Crystals of space group R3m compared by Poisson's ratio and elastic constant C33

The table below lists the Poisson's ratio and elastic constant C33 of 15 crystals of space group R3m, calculated with PET-OMat-S in UPET.

```
crystal     Poisson's ratio  C33 (GPa)
ScAl2GaN4             0.243        506
ScAlGa2N4             0.247        463
HfMoSiC               0.395        259
Al2CuAg               0.308        202
BaNiIr2               0.321        129
Ga4SbAsP2             0.244        125
Zn5TeSeS3             0.295        113
AlTlAsP               0.287        113
MgZn2Cd2S5            0.328        106
ZnCdSe2               0.316         92
Cd3Hg2SeS4            0.350         83
Cd5Te2S3              0.351         75
Cd4Te2SeS             0.339         69
InAuSb2               0.426         52
AgAuI2                0.405         43
```

By and large, elastic constant C33 decreases as Poisson's ratio increases across these crystals. One exception: HfMoSiC has the higher Poisson's ratio (0.395 against 0.316 for ZnCdSe2), yet its elastic constant C33 (259 GPa) is higher than that of ZnCdSe2 (92 GPa).

The highest Poisson's ratio in the table belongs to InAuSb2 (0.426), the lowest to ScAl2GaN4 (0.243). Similar Poisson's ratio does not guarantee similar elastic constant C33: ScAlGa2N4 (0.247, 463 GPa) and Ga4SbAsP2 (0.244, 125 GPa) are a case in point. Mean Poisson's ratio: 0.245 for the 3 crystals that contain gallium, 0.343 for all others.